**Memo on defect formation energy and maximum gap near the Fermi level of sodium interstitials**

The table below lists the defect formation energy and maximum gap near the Fermi level of 7 sodium interstitials, which I calculated with PBEsol in VASP.

| crystal | crystal structure | defect | defect formation energy (eV) | max. gap near the Fermi level (eV) |
|---|---|---|---|---|
| Na2Cd3S4 | P-43m | Na interstitial, cell of 37 atoms | -0.276 | 1.31 |
| Na3Ag2Cl5 | Immm | Na interstitial, cell of 31 atoms | -0.216 | 1.50 |
| NaH2N | Fddd | Na interstitial, cell of 33 atoms | 0.778 | 1.62 |
| Na2S | Pnma | Na interstitial, cell of 25 atoms | 3.604 | 2.07 |
| NaYS2 | R-3m | Na interstitial, cell of 29 atoms | 1.373 | 2.20 |
| BaNaZrNbO6 | F-43m | Na interstitial, cell of 31 atoms | 1.036 | 2.37 |
| Na6S2ClO8F | Fm-3m | Na interstitial, cell of 37 atoms | 2.468 | 4.52 |

Crystals with a higher defect formation energy tend to have a larger maximum gap near the Fermi level as well, though not in every case. One exception is the Na interstitial in Na2S: its defect formation energy is higher than that of the Na interstitial in BaNaZrNbO6 (3.604 eV against 1.036 eV), yet its maximum gap near the Fermi level is smaller (2.07 eV against 2.37 eV).

Crystals that contain sulfur (4 of them) average 1.792 eV in defect formation energy, while the remaining ones average 0.533 eV. Of all entries, the Na interstitial in Na2S shows the highest defect formation energy (3.604 eV), while the Na interstitial in Na2Cd3S4 shows the lowest defect formation energy (-0.276 eV).

Defect energies are given for neutral defects, with atoms exchanged with the pure elements.